Calculated mean nearest-neighbour distance, bulk modulus and transverse speed of sound: crystals that contain nitrogen

Each row is one of 13 crystals that contain nitrogen, with its mean nearest-neighbour distance, bulk modulus and transverse speed of sound as calculated with SevenNet-0 in SevenNet 0.13.0.

```
crystal      structure  mean nearest-neighbour distance (Å)  bulk modulus (GPa)  transverse speed of sound (km/s)
Zr4CN3            C2/m                                 2.31                 238                             4.014
Hf4CN3           Pm-3m                                 2.28                 258                             2.877
HfN          rock salt                                 2.27                 280                             2.610
ZrHfN2          P4/nmm                                 2.25                 269                             2.996
ZrHf5N2             C2                                 2.25                 160                             1.797
Zr2MoN3          P-3m1                                 2.24                 266                             2.259
Hf2Nb3N5        I4/mmm                                 2.21                 291                             3.144
Sc3AlN4           R-3m                                 2.19                 221                             5.013
ScN        zinc blende                                 2.12                 150                             3.868
Ge3Sn3N8           P-6                                 1.91                 119                             2.927
Hf3Ge3N8            R3                                 1.91                 157                             2.310
Zn2SiGeN4           Pc                                 1.86                 177                             4.137
TiSiN2O             Cc                                 1.72                 109                             3.826
```

On the whole, mean nearest-neighbour distance and bulk modulus go up together, in the sense that crystals whose mean nearest-neighbour distance is larger mostly have a higher bulk modulus. One exception is Zr4CN3 against Hf2Nb3N5: Zr4CN3 has the larger mean nearest-neighbour distance (2.31 Å against 2.21 Å), yet its bulk modulus is lower, 238 GPa against 291 GPa. Now HfN and ZrHf5N2 are almost equal in mean nearest-neighbour distance, 2.27 Å and 2.25 Å, yet their bulk modulus differs clearly, 280 GPa against 160 GPa.